### Calculated values of band gap and net spin moment per atom for crystals that contain iron

Here I collect 9 crystals that contain iron and give their band gap and net spin moment per atom, each calculated with PBEsol+U using VASP 6.6.1. The geometries were fixed in advance by a relaxation with PBE, and these calculations used them as they were.

\begin{tabular}{lrr}
\hline
crystal & band gap (eV) & net moment per atom (μB) \\
\hline
Nd2FeO4 (I4/mmm) & 0.000 & 1.3 \\
FeBO3 (R-3c) & 1.334 & 1.0 \\
MnFeP2O6 (Cm) & 0.000 & 0.9 \\
MnFeAs2O6 (Cm) & 0.000 & 0.9 \\
Fe2SnPbO6 (P4/mmm) & 0.000 & 0.8 \\
Ba4Nb2AlFeO12 (Amm2) & 0.873 & 0.2 \\
FeCoF4 (Cmmm) & 2.134 & 0.2 \\
FeF2 (rutile) & 2.848 & 0.0 \\
AlFe2BiO6 (R3) & 1.834 & 0.0 \\
\hline
\end{tabular}

A larger net spin moment per atom usually goes with a smaller band gap here. Compare FeBO3 with Fe2SnPbO6. Although FeBO3 has the larger net spin moment per atom, 1.0 μB against 0.8 μB, its band gap of 1.334 eV is larger than that of Fe2SnPbO6, 0.000 eV.